Using the unnamed code with PBE, the density, lattice parameter a and formation energy were calculated for 10 crystals of space group P4/mmm that contain fluorine. The table shows the results. Mean atomic masses come straight from the formula, not from the calculations.

| crystal | density (g/cm³) | a (Å) | mean atomic mass (u) | formation energy (eV/atom) |
|---|---|---|---|---|
| NiSnPF | 5.4 | 3.94 | 56.8 | -0.4738 |
| CuSnPF | 5.4 | 3.97 | 58.1 | -0.6622 |
| CoSnPF | 5.3 | 3.93 | 56.9 | -0.3823 |
| ZnSnPF | 5.0 | 4.06 | 58.5 | -0.6749 |
| MnZnF4 | 4.8 | 3.64 | 32.7 | -2.2079 |
| Ca3PbF8 | 4.4 | 3.97 | 40.0 | -3.5198 |
| Cs2ZrI2F4 | 4.3 | 4.71 | 76.3 | -2.3337 |
| Cs2ZrBr2F4 | 3.9 | 4.52 | 65.9 | -2.4964 |
| MgMnF4 | 3.8 | 3.62 | 25.9 | -2.8100 |
| Cs2ZrCl2F4 | 3.4 | 4.44 | 56.0 | -2.5965 |

At the top of the range of lattice parameter a is Cs2ZrI2F4 with 4.71 Å. At the bottom is MgMnF4 with 3.62 Å. In most cases, a crystal with a higher mean atomic mass also has a larger lattice parameter a. The tendency does not hold for CuSnPF and Cs2ZrCl2F4: CuSnPF has the higher mean atomic mass, 58.1 u against 56.0 u, but a smaller lattice parameter a, 3.97 Å against 4.44 Å. Grouping the crystals helps here: the 3 that contain zirconium have a mean lattice parameter a of 4.56 Å, the rest a mean of 3.88 Å. For Cs2ZrCl2F4 4.44 Å, Cs2ZrBr2F4 4.52 Å, Cs2ZrI2F4 4.71 Å, where a single element moves down its group, the lattice parameter a rises every time.